Using CP2K with revPBE+D3(BJ), electron affinity and band gap were computed for 7 films with (100) faces, and these values make up the table below. Before these calculations, all structures were relaxed with a different method, PBEsol.

```
crystal          crystal structure    film  electron affinity (eV)  band gap (eV)
Al2O3(100)                    C2/m   5.7 Å                    2.60           4.38
Mg3H2Cl4(100)               I4/mmm   3.6 Å                    2.90           4.47
ZnGeN2(100)                 Pna2_1   8.2 Å                    4.24           1.16
AlIn2BN4(100)                  I-4  11.4 Å                    4.52           0.37
Ga2O3(100)                    C2/m  17.9 Å                    4.67           2.33
AlIn2Cu3O6(100)               C2/m  14.1 Å                    5.41           0.20
SiGeO4(100)                 Pmn2_1   4.2 Å                    6.90           0.24
```

Reading down the column, Mg3H2Cl4(100) has the largest band gap, 4.47 eV, and AlIn2Cu3O6(100) the smallest, 0.20 eV. Electron affinity and band gap tend to move in opposite directions here, a larger electron affinity mostly coming with a smaller band gap. Compare Mg3H2Cl4(100) with Al2O3(100). With 2.90 eV against 2.60 eV, Mg3H2Cl4(100) has the larger electron affinity, and still its band gap is larger: 4.47 eV against 4.38 eV.